The table lists density, volume per atom and formation energy for 11 crystals that contain platinum, calculated with PBE+D3(BJ) in the unnamed plane-wave code. Mean atomic masses are taken from the formulas, not from the calculations.

```
crystal     structure  density (g/cm³)  volume per atom (Å³)  mean atomic mass (u)  formation energy (eV/atom)
HgPtSb3          I4mm           10.982                23.013                 152.2                        0.10
Pt3Te4Se2        C2/m           10.062                22.986                 139.3                       -0.37
PtSnTe4          P3m1            8.251                27.645                 137.4                       -0.25
Pt6Te6Se5S       P31m           10.122                21.537                 131.3                       -0.37
Pt3Se4S2         P3m1            9.436                18.874                 107.2                       -0.40
NbPt3Se7S          Pm            8.575                20.383                 105.3                       -0.44
PtSnSe4          P3m1            7.548                23.089                 104.9                       -0.35
PtSeS           P-3m1            9.137                18.543                 102.0                       -0.41
PtSn2Se6          R-3            7.048                23.726                 100.7                       -0.40
VPtSe4           P2/m            7.759                20.042                  93.7                       -0.43
PtSnS4           P3m1            5.954                20.546                  73.7                       -0.49
```

The highest density in the table belongs to HgPtSb3 (10.982 g/cm³), the lowest density to PtSnS4 (5.954 g/cm³). Where the density is higher, the mean atomic mass is mostly higher as well.

An exception is Pt3Se4S2: its density is higher than that of PtSnTe4 (9.436 g/cm³ against 8.251 g/cm³), but its mean atomic mass is lower (107.2 u against 137.4 u). Although the atoms of PtSnTe4 are heavier than those of Pt3Se4S2, PtSnTe4 has the lower density, because its volume per atom of 27.645 Å³ exceeds the 18.874 Å³ of Pt3Se4S2. The values PtSnS4 5.954 g/cm³, PtSnSe4 7.548 g/cm³, PtSnTe4 8.251 g/cm³ show a rise in density with each step down the group. Mean density: 7.200 g/cm³ for the 4 crystals that contain tin, 9.439 g/cm³ for the rest.